Crystals that contain zinc: density and isotopically pure lattice thermal conductivity at 300 K

For 14 crystals that contain zinc, the density and isotopically pure lattice thermal conductivity at 300 K were calculated with r2SCAN. The calculations were run in VASP 6.6.1, and the results are collected in the table below.

```
crystal,density (g/cm³),"lattice thermal conductivity at 300 K, single isotopes (W/(m K))"
ZnO (rock salt),6.913,12.0
MgZn3O4 (Pmmm),6.112,11.5
ZnHgS2 (P-4m2),6.060,2.6
ZnGaNO (Pmc2_1),5.849,40.1
LiZnSb (P6_3mc),5.319,2.2
MgZnO2 (Pmmn),5.308,13.5
Zn3HgS4 (P-43m),5.181,4.5
Mg3Zn2O5 (Immm),4.980,13.8
CsZnSb (P-6m2),4.848,2.4
Zn3TeS2 (I-4m2),4.808,12.9
MgZn2TeSe2 (P3m1),4.700,8.5
MgZnTe2 (P-4m2),4.601,13.2
Mg3ZnO4 (Cmmm),4.481,21.2
Mg2ZnS3 (P-3m1),3.405,2.2
```

There is no discernible relation between the density and the isotopically pure lattice thermal conductivity at 300 K in these data. Among the 6 entries that contain oxygen, the mean isotopically pure lattice thermal conductivity at 300 K is 18.7 W/(m K). Among the other entries, it is 6.1 W/(m K).